### Crystals of space group Pmmm that contain nitrogen: calculated density, density of states near the Fermi level and lattice parameter a

The following table contains calculated values of the density, density of states near the Fermi level and lattice parameter a for 9 crystals of space group Pmmm that contain nitrogen. The calculations were performed in the unnamed code with r2SCAN. The mean atomic mass is not a calculated result. It follows directly from the chemical formula.

```
crystal	density (g/cm³)	DOS within 0.2 eV of the Fermi level (states/eV per atom)	a (Å)	mean atomic mass (u)
ZrHf3N4	12.10	0.30	3.207	85
Ti3NbN4	6.19	0.40	3.020	37
Hf3TiN4	11.90	0.34	3.165	80
ZrTi3N4	5.92	0.39	3.064	36
Hf3VN4	11.93	0.23	3.184	80
ZrHfTi2N4	8.10	0.41	3.129	53
Hf3NbN4	12.46	0.31	3.178	86
Ti3MoN4	6.38	0.50	2.988	37
HfTi3N4	7.77	0.38	3.063	47
```

In general, crystals with a larger lattice parameter a have a lower density of states near the Fermi level, although the relation is not strict. This does not hold for ZrHfTi2N4 and HfTi3N4. The lattice parameter a is 3.129 Å for ZrHfTi2N4 and 3.063 Å for HfTi3N4, whereas the density of states near the Fermi level is 0.41 states/eV per atom for ZrHfTi2N4 and 0.38 states/eV per atom for HfTi3N4, so that the density of states near the Fermi level of ZrHfTi2N4 is higher. For the 6 crystals in the table that contain hafnium, the mean lattice parameter a amounts to 3.154 Å. The remaining crystals average 3.024 Å. At 3.207 Å, the lattice parameter a of ZrHf3N4 is the largest in this set. That of Ti3MoN4, at 2.988 Å, is the smallest.